Listed below are the transverse speed of sound, longitudinal speed of sound, Poisson's ratio and elastic constant C12 of 12 crystals that contain titanium. All values were calculated with rigid-ion Morse using LAMMPS 22 Jul 2025. Some of these crystals are hypothetical, and calculations of this kind do not show whether all of them can be made.

```
crystal              structure  transverse speed of sound (km/s)  longitudinal speed of sound (km/s)  Poisson's ratio  C12 (GPa)
SrMgTi2O6                Fm-3m                             4.793                                8.36            0.255        120
Zr4TiO10                  R-3m                             4.863                                8.96            0.291        174
SrSc2TiO6                   R3                             4.126                                7.74            0.301        121
Sr2TiSnO6                Fm-3m                             4.037                                7.08            0.259        110
MgTiO3        cubic perovskite                             5.345                                9.27            0.251        111
TiNi4SiO8                F-43m                             4.129                                7.58            0.289        135
SrTiO3        cubic perovskite                             4.368                                7.68            0.261        126
BaSr2ZrTi2O9             P-3m1                             4.073                                7.28            0.272        111
Ba2SrZrTi2O9             P-3m1                             3.928                                7.03            0.273        108
SrCaTi2O6                Fm-3m                             4.718                                8.24            0.257        124
MgTiO3                     R3c                             5.170                                9.27            0.274        127
Sc2Ti2O7                 Fd-3m                             4.431                                8.46            0.311         84
```

- Where the longitudinal speed of sound is higher, the transverse speed of sound is usually higher too.
- An exception is SrSc2TiO6: its longitudinal speed of sound is higher than that of TiNi4SiO8 (7.74 km/s against 7.58 km/s), yet its transverse speed of sound is lower (4.126 km/s against 4.129 km/s).
- The mean longitudinal speed of sound is 8.97 km/s for the 3 crystals that contain magnesium and 7.78 km/s for all others in the table.